The table below gives density and volume per atom for 11 crystals of space group C2, calculated with PET-MAD-S 1.6 using UPET 0.3.1. Unlike the other columns, the mean atomic mass does not come from the calculations but from the formula of each crystal.

| crystal | density (g/cm³) | mean atomic mass (u) | volume per atom (Å³) |
|---|---|---|---|
| LaScSi2O7 | 4.17 | 32.0 | 12.736 |
| Ge4PbO9 | 5.97 | 45.8 | 12.752 |
| Si2GeO6 | 3.19 | 25.0 | 12.995 |
| Na3LiNb4O12 | 3.97 | 32.0 | 13.386 |
| ScIn3Bi2N6 | 8.96 | 74.3 | 13.768 |
| W2MoSi3Ge3 | 10.03 | 85.1 | 14.089 |
| Hf3WSi2 | 12.46 | 129.2 | 17.232 |
| Zr2Hf3Ti2Si5 | 7.44 | 79.5 | 17.749 |
| Ti2SnO6 | 3.09 | 34.5 | 18.549 |
| In2Ag2Te3Se | 5.81 | 113.4 | 32.428 |
| CdHg2Te3 | 7.46 | 149.4 | 33.242 |

Of the crystals listed, CdHg2Te3 has the largest volume per atom (33.242 Å³) and LaScSi2O7 the smallest (12.736 Å³). Across the table, a larger volume per atom tends to go with a higher mean atomic mass.

Ti2SnO6 and W2MoSi3Ge3 are an example where the tendency fails: the volume per atom of Ti2SnO6 is larger (18.549 Å³ against 14.089 Å³), and still its mean atomic mass, 34.5 u, is lower than the 85.1 u found for W2MoSi3Ge3. A further exception is Na3LiNb4O12. Its volume per atom is larger than that of Ge4PbO9 (13.386 Å³ against 12.752 Å³), but its mean atomic mass is lower (32.0 u against 45.8 u). Averaging the volume per atom over the 5 crystals that contain oxygen gives 14.084 Å³. The same average over the other crystals gives 21.418 Å³.